# Crystals of space group Ia-3: minimum direct gaps

For 6 crystals of space group Ia-3, the minimum direct gaps below were calculated with LDA using CP2K. Geometries come from a prior relaxation with PBEsol. Mean atomic mass is derived from composition and is not a calculated result.

```
crystal  minimum direct gap (eV)  mean atomic mass (u)
La2O3                       3.57                  65.2
In2O3                       0.94                  55.5
Y2O3                        4.12                  45.2
Ga2O3                       2.46                  37.5
Sc2O3                       3.77                  27.6
C                           2.42                  12.0
```

No clear link between mean atomic mass and minimum direct gap appears here. The minimum direct gap shows no steady trend down the group: Sc2O3 3.77 eV, Y2O3 4.12 eV, La2O3 3.57 eV.